## Results for crystals of space group P3m1 that contain phosphorus, lattice parameter a, density and minimum direct gap

This table covers 6 crystals of space group P3m1 that contain phosphorus. For each, the lattice parameter a, density and minimum direct gap were computed with PBE+D3(BJ). SIESTA 5.4.2 was used.

```
crystal     a (Å)  density (g/cm³)  minimum direct gap (eV)
GaAlP2      3.860            3.210                      1.7
Ga2AsP      3.942            4.653                      0.9
AlGa3In2P6  3.979            4.033                      0.9
GaInP2      4.018            4.397                      0.7
AlIn3As3P   4.208            4.898                      0.3
MgCd2AsP    4.229            5.605                      0.3
```

The minimum direct gap and the lattice parameter a tend to move in opposite directions. A larger minimum direct gap is mostly found with a smaller lattice parameter a. Of all entries, the lattice parameter a of MgCd2AsP is largest (4.229 Å). That of GaAlP2 is smallest (3.860 Å).